For 15 tungsten-doped crystals, distance to the site's neighbours, substitution energy and change in volume per atom were calculated with PET-OMat-S, using UPET. The results are collected below.

```
crystal   crystal structure                     defect  mean distance to neighbours (Å)  substitution energy (eV)  change in volume (%)
TaNbAlCo              F-43m  W-doped, cell of 32 atoms                            2.669                     -0.08                  -0.4
Mo                      bcc  W-doped, cell of 32 atoms                            2.741                     -0.02                   0.1
MoN                P6_3/mmc  W-doped, cell of 32 atoms                            2.144                      0.16                   0.1
Nb3Al                 Pm-3n  W-doped, cell of 32 atoms                            2.994                      0.18                  -0.6
Ti3Cu            Cu3Au type  W-doped, cell of 32 atoms                            2.786                      0.20                  -0.3
Co                      fcc  W-doped, cell of 27 atoms                            2.531                      0.55                   1.3
VRu               CsCl type  W-doped, cell of 32 atoms                            2.739                      0.93                   0.9
FeCo              CsCl type  W-doped, cell of 32 atoms                            2.511                      0.99                   1.2
HfCo              CsCl type  W-doped, cell of 32 atoms                            2.704                      1.57                  -0.8
Ta2Nb3C5               R-3m  W-doped, cell of 40 atoms                            2.225                      1.76                  -0.3
ScAl              CsCl type  W-doped, cell of 32 atoms                            2.851                      1.95                  -1.5
Au                      fcc  W-doped, cell of 27 atoms                            2.890                      2.14                  -0.4
HfTiN2                 Pmmn  W-doped, cell of 32 atoms                            2.227                      3.42                   0.1
ZrHfN2                  P-1  W-doped, cell of 32 atoms                            2.279                      3.62                  -1.1
AlP             zinc blende  W-doped, cell of 54 atoms                            2.384                      3.64                   0.1
```

No crystal in the table exceeds the substitution energy of W-doped AlP, 3.64 eV, and none falls below that of W-doped TaNbAlCo, -0.08 eV. The table shows no clear relation between distance to the site's neighbours and substitution energy. With distances to the site's neighbours of 2.225 Å and 2.227 Å, W-doped Ta2Nb3C5 and W-doped HfTiN2 are close in distance to the site's neighbours. Their substitution energies, 1.76 eV and 3.42 eV, differ clearly.